Computed density of states near the Fermi level, formation energy and maximum atomic spin moment of crystals of space group P4/mmm

For 9 crystals of space group P4/mmm, the density of states near the Fermi level, formation energy and maximum atomic spin moment were calculated at the PBEsol level in Quantum ESPRESSO 7.5. The results are tabulated below.

| crystal | DOS within 0.2 eV of the Fermi level (states/eV per atom) | formation energy (eV/atom) | max. spin moment of an atom (μB) |
|---|---|---|---|
| LaMnAu2 | 0.7 | −0.314 | 3.92 |
| HfCrC2 | 0.6 | −0.216 | 1.53 |
| NaLaRu2O6 | 0.7 | −1.759 | 0.17 |
| Zr2FePbO6 | 0.4 | −2.099 | 3.63 |
| Sr2VCoO6 | 0.4 | −2.412 | 1.59 |
| ScInCo6N2 | 0.6 | −0.245 | 0.91 |
| MnNi6Pt | 1.5 | −0.056 | 3.05 |
| Ca2MnCuO6 | 0.6 | −1.853 | 1.79 |
| MnCoPt6 | 1.2 | −0.175 | 3.71 |

The upper end of the formation energy range was −0.056 eV/atom, for MnNi6Pt. The lower end was −2.412 eV/atom, for Sr2VCoO6. As a rule, where the formation energy was higher, the density of states near the Fermi level was higher too.

Against the tendency, HfCrC2 shows a higher formation energy than NaLaRu2O6 (−0.216 eV/atom vs. −1.759 eV/atom), while its density of states near the Fermi level is lower (0.6 states/eV per atom vs. 0.7 states/eV per atom). Averaged over the 4 crystals that contain oxygen, the formation energy was −2.031 eV/atom. For the rest it was −0.201 eV/atom.